### Films with (11-20) faces: computed surface energy, band gap and ionisation energy

This entry collects surface energy, band gap and ionisation energy of 13 films with (11-20) faces, each obtained with r2SCAN in the unnamed plane-wave code.

```
crystal            crystal structure    film  surface energy (J/m²)  band gap (eV)  ionisation energy (eV)
Zr2TaSiC4(11-20)                P3m1   6.8 Å                   1.61          0.215                     3.4
Sr2Au2AsP(11-20)               P-6m2   4.4 Å                   0.83          0.928                     3.7
Sc2SeC(11-20)                    R3m   7.6 Å                   0.76          1.214                     4.0
KBiS2(11-20)                    R-3m   6.1 Å                   0.58          0.988                     4.3
Al3InSb3As(11-20)                R3m   4.3 Å                   0.78          1.027                     4.4
KYS2(11-20)                     R-3m   6.1 Å                   0.85          2.173                     4.5
Al3InBAs5(11-20)                 R3m   5.9 Å                   0.59          0.293                     4.8
Mg2ZnO3(11-20)                 P-3m1   9.0 Å                   2.18          1.988                     4.9
AlGaBi2(11-20)                  P3m1   4.5 Å                   0.35          1.398                     4.9
GaInSbN(11-20)                   R3m   3.9 Å                   0.28          1.747                     5.3
Li2HCl(11-20)                   R-3m  15.0 Å                   0.28          4.332                     5.8
Zn2Cd2HgS5(11-20)                R3m   8.0 Å                   0.35          2.010                     6.2
CdS(11-20)                  wurtzite   6.3 Å                   0.46          2.432                     6.3
```

The surface energy tends to run against the ionisation energy: a higher ionisation energy usually comes with a lower surface energy. Compare Mg2ZnO3(11-20) with Sc2SeC(11-20): the ionisation energy is 4.9 eV against 4.0 eV, while the surface energy is 2.18 J/m² against 0.76 J/m², so the surface energy of Mg2ZnO3(11-20) is higher despite its higher ionisation energy.